# Table of substitution energy, change in volume per atom and distance to the site's neighbours for cadmium-doped crystals that contain silver

Below are the substitution energy, change in volume per atom and distance to the site's neighbours of 6 cadmium-doped crystals that contain silver. All values were calculated with PBEsol using Quantum ESPRESSO 7.5.

| crystal | crystal structure | defect | substitution energy (eV) | change in volume (%) | mean distance to neighbours (Å) |
|---|---|---|---|---|---|
| AgHF2 | R-3m | Cd-doped, cell of 32 atoms | −1.034 | −0.38 | 2.2592 |
| LiIn2AgTe4 | I-4 | Cd-doped, cell of 32 atoms | 1.666 | 1.83 | 2.8285 |
| Ag5Au | P-3m1 | Cd-doped, cell of 24 atoms | −0.349 | 0.65 | 2.8864 |
| InAg3 | Cu3Au type | Cd-doped, cell of 32 atoms | −0.074 | −0.18 | 2.9182 |
| Na3In2Ag | Fd-3m | Cd-doped, cell of 24 atoms | 0.035 | 1.77 | 3.0007 |
| Na3AgO | Pm-3m | Cd-doped, cell of 35 atoms | −0.033 | 0.62 | 3.3483 |

None of the other crystals reaches the substitution energy of Cd-doped LiIn2AgTe4, which is 1.666 eV, and none goes below that of Cd-doped AgHF2, which is −1.034 eV. Where the substitution energy is higher, the change in volume per atom is usually larger too. Compare Cd-doped InAg3 with Cd-doped Ag5Au. The substitution energy is higher for Cd-doped InAg3 (−0.074 eV against −0.349 eV), but the change in volume per atom of Cd-doped InAg3 is smaller (−0.18 % against 0.65 %). The 3 crystals that contain indium have a mean substitution energy of 0.542 eV, compared with −0.472 eV for the rest.

All defects here are neutral. Their energies refer to atoms exchanged with the pure elements.